Calculations with WC in Quantum ESPRESSO 7.5 supply the maximum atomic spin moments of the 10 crystals of four elements shown below. All structures used here were first relaxed with PBE. The mean atomic mass is not a result of the calculations. It follows directly from the chemical formula.

```
crystal	structure	mean atomic mass (u)	max. spin moment of an atom (μB)
LaFeBi2O6	R3	71	3.69
Li2NbFe3O8	R-3m	29	3.63
MnFe2CoNi8	Pmm2	58	3.19
Mn2Al4NiHg	Pmmm	60	2.45
MnHgPb2O4	P4/mmm	92	2.27
HfCr2AlN4	P2/m	46	2.14
Co2Cu4PdPt	P4mm	84	1.88
CdNiSi2O6	C2/c	32	1.60
La2RuBiO6	R3	68	0.61
SrLiTiH6	F-43m	16	0.52
```

The largest maximum atomic spin moment in the table belongs to LaFeBi2O6 (3.69 μB). The smallest is that of SrLiTiH6 (0.52 μB). No clear relation between the mean atomic mass and the maximum atomic spin moment can be discerned in this table. Of the crystals listed, 3 contain iron. Their mean maximum atomic spin moment is 3.50 μB, compared with 1.64 μB for the others.